# Calculated elastic constant C12 and Debye temperature of crystals of the Cu3Au type

Scope: 10 crystals of the Cu3Au type. Quantities: elastic constant C12 and Debye temperature. Method: PBE, run in CP2K.

```
crystal,C12 (GPa),elastic Debye temperature (K)
HgPd3,131,212
Ni3Ge,142,450
PtMo3,222,400
Co3Mo,190,563
ZrHg3,75,169
TaRu3,220,418
Ti3Au,119,225
YIn3,38,210
MgZr3,61,319
TiPd3,139,399
```

The extremes of Debye temperature are 563 K for Co3Mo and 169 K for ZrHg3. The elastic constant C12 and the Debye temperature tend to rise together. Where the elastic constant C12 is higher, the Debye temperature is mostly higher. HgPd3 departs from the tendency relative to MgZr3: a higher elastic constant C12 (131 GPa against 61 GPa) with a lower Debye temperature (212 K against 319 K).